Computed band gaps for crystals that contain rubidium

Table 1 lists the band gaps of 14 crystals that contain rubidium, calculated at the PBE0 level with VASP. All calculations were performed on structures relaxed beforehand with PBE. Mean atomic masses were taken from the formulas and are not results of the calculations.

\begin{tabular}{lrrr}
\hline
crystal & structure & mean atomic mass (u) & band gap (eV) \\
\hline
RbLi3O2 & P-3m1 & 23 & 3.9 \\
RbBF4 & P4/mbm & 29 & 9.0 \\
RbAlF4 & P4/mbm & 31 & 9.9 \\
RbScF4 & P4/mbm & 34 & 9.3 \\
RbLaTi2O6 & P4/mmm & 42 & 3.9 \\
RbIO4 & F-43m & 46 & 4.6 \\
Rb2SnCl6 & P4/mnc & 56 & 4.6 \\
RbAg3O2 & P-3m1 & 74 & 3.2 \\
RbBa2PCl2 & P-6m2 & 77 & 2.6 \\
RbK3Te4Se & Ima2 & 88 & 1.8 \\
CsRbSn2Br6 & P4/mmm & 94 & 1.8 \\
Rb2CdSnI6 & P4/m & 116 & 2.2 \\
RbAu3O2 & P-3m1 & 118 & 3.6 \\
CsRbCdSnI6 & P2/m & 121 & 2.1 \\
\hline
\end{tabular}

A mean band gap of 9.4 eV is found for the 3 crystals that contain fluorine, and one of 3.1 eV for all others. There is a clear tendency for the band gap to be smaller in crystals whose mean atomic mass is higher. One departure from this trend involves RbScF4 and RbLi3O2: although the mean atomic mass of RbScF4 is higher (34 u versus 23 u), its band gap, 9.3 eV, is larger than that of RbLi3O2, 3.9 eV.

Whether each of these crystals can actually be made is not established by such calculations. Some are known only on paper.